Here we collect 17 films with (111) faces together with their work function, surface energy and density of states near the Fermi level. Every value was calculated with PBE, using VASP 6.6.1.

```json
[
  {"crystal": "Sr2CoH6(111)", "crystal structure": "Fm-3m", "film": "8.6 Å", "work function (eV)": 1.345, "surface energy (J/m²)": 0.5, "DOS within 0.2 eV of the Fermi level (states/eV per atom)": 0.28},
  {"crystal": "Au(111)", "crystal structure": "fcc", "film": "11.8 Å", "work function (eV)": 5.223, "surface energy (J/m²)": 0.7, "DOS within 0.2 eV of the Fermi level (states/eV per atom)": 0.31},
  {"crystal": "LaPd3(111)", "crystal structure": "Cu3Au type", "film": "4.9 Å", "work function (eV)": 3.378, "surface energy (J/m²)": 1.0, "DOS within 0.2 eV of the Fermi level (states/eV per atom)": 0.34},
  {"crystal": "LiZn(111)", "crystal structure": "Fd-3m", "film": "14.2 Å", "work function (eV)": 2.940, "surface energy (J/m²)": 0.7, "DOS within 0.2 eV of the Fermi level (states/eV per atom)": 0.34},
  {"crystal": "Al2Pd(111)", "crystal structure": "antifluorite", "film": "6.9 Å", "work function (eV)": 4.214, "surface energy (J/m²)": 1.1, "DOS within 0.2 eV of the Fermi level (states/eV per atom)": 0.46},
  {"crystal": "In2Pt(111)", "crystal structure": "antifluorite", "film": "3.7 Å", "work function (eV)": 3.828, "surface energy (J/m²)": 0.6, "DOS within 0.2 eV of the Fermi level (states/eV per atom)": 0.69},
  {"crystal": "PdSe2(111)", "crystal structure": "Pa-3", "film": "11.0 Å", "work function (eV)": 5.400, "surface energy (J/m²)": 0.6, "DOS within 0.2 eV of the Fermi level (states/eV per atom)": 0.70},
  {"crystal": "TiH2(111)", "crystal structure": "fluorite", "film": "12.8 Å", "work function (eV)": 4.148, "surface energy (J/m²)": 1.3, "DOS within 0.2 eV of the Fermi level (states/eV per atom)": 0.72},
  {"crystal": "Co(111)", "crystal structure": "fcc", "film": "12.2 Å", "work function (eV)": 4.977, "surface energy (J/m²)": 2.1, "DOS within 0.2 eV of the Fermi level (states/eV per atom)": 0.98},
  {"crystal": "Mo(111)", "crystal structure": "bcc", "film": "6.3 Å", "work function (eV)": 3.914, "surface energy (J/m²)": 3.1, "DOS within 0.2 eV of the Fermi level (states/eV per atom)": 1.10},
  {"crystal": "Co3W(111)", "crystal structure": "Cu3Au type", "film": "4.1 Å", "work function (eV)": 5.011, "surface energy (J/m²)": 2.5, "DOS within 0.2 eV of the Fermi level (states/eV per atom)": 1.16},
  {"crystal": "Fe3Ni(111)", "crystal structure": "Cu3Au type", "film": "8.3 Å", "work function (eV)": 4.792, "surface energy (J/m²)": 2.1, "DOS within 0.2 eV of the Fermi level (states/eV per atom)": 1.21},
  {"crystal": "Ru(111)", "crystal structure": "fcc", "film": "13.2 Å", "work function (eV)": 4.967, "surface energy (J/m²)": 2.4, "DOS within 0.2 eV of the Fermi level (states/eV per atom)": 1.34},
  {"crystal": "Ti3Sn(111)", "crystal structure": "Cu3Au type", "film": "9.6 Å", "work function (eV)": 4.307, "surface energy (J/m²)": 1.4, "DOS within 0.2 eV of the Fermi level (states/eV per atom)": 1.47},
  {"crystal": "Zr3Al(111)", "crystal structure": "Cu3Au type", "film": "10.1 Å", "work function (eV)": 4.088, "surface energy (J/m²)": 1.7, "DOS within 0.2 eV of the Fermi level (states/eV per atom)": 1.50},
  {"crystal": "Pt(111)", "crystal structure": "fcc", "film": "9.2 Å", "work function (eV)": 5.700, "surface energy (J/m²)": 1.4, "DOS within 0.2 eV of the Fermi level (states/eV per atom)": 1.93},
  {"crystal": "Ti2Ni(111)", "crystal structure": "antifluorite", "film": "6.8 Å", "work function (eV)": 2.970, "surface energy (J/m²)": 1.5, "DOS within 0.2 eV of the Fermi level (states/eV per atom)": 2.11}
]
```

Of all the crystals in the table, Ti2Ni(111) has the highest density of states near the Fermi level, 2.11 states/eV per atom, and Sr2CoH6(111) the lowest, 0.28 states/eV per atom. In most of the table, the density of states near the Fermi level grows with the surface energy, so that a higher surface energy tends to come with a higher density of states near the Fermi level. One exception: Mo(111) has a higher surface energy than Pt(111) (3.1 J/m² against 1.4 J/m²), while its density of states near the Fermi level is lower (1.10 states/eV per atom against 1.93 states/eV per atom). Splitting the table in two, we find a mean density of states near the Fermi level of 0.50 states/eV per atom for the 3 crystals that contain palladium and of 1.08 states/eV per atom for the rest.